The following table contains calculated values of the shear modulus and minimum optical phonon frequency for 8 crystals of space group P4mm. The calculations were carried out in MACE with MACE-MPA-0.

| crystal | shear modulus (GPa) | min. optical phonon at Γ (cm⁻¹) |
|---|---|---|
| Ti2SnPbO6 | 37.88 | 70.50 |
| Na2Mn2BiAs | 15.95 | 68.89 |
| TiAlCuRh | 45.06 | 111.04 |
| InCu9SnSb | 32.00 | 50.65 |
| NiPtSiGe | 50.85 | 64.54 |
| Mn3In2Ru3C2 | 86.49 | 74.07 |
| BaZrAl4Au4 | 23.22 | 36.52 |
| LaB5C | 109.58 | 161.38 |

The highest shear modulus in the table is found for LaB5C (109.58 GPa), the lowest for Na2Mn2BiAs (15.95 GPa). A higher shear modulus tends to go with a higher minimum optical phonon frequency in this table.

InCu9SnSb and Na2Mn2BiAs run against this tendency. Although InCu9SnSb has the higher shear modulus (32.00 GPa, compared with 15.95 GPa for Na2Mn2BiAs), its minimum optical phonon frequency of 50.65 cm⁻¹ is lower than the 68.89 cm⁻¹ of Na2Mn2BiAs. The tendency is also not followed by NiPtSiGe and Ti2SnPbO6. For NiPtSiGe, the shear modulus (50.85 GPa) is higher than for Ti2SnPbO6 (37.88 GPa), but the minimum optical phonon frequency (64.54 cm⁻¹) is lower than for Ti2SnPbO6 (70.50 cm⁻¹).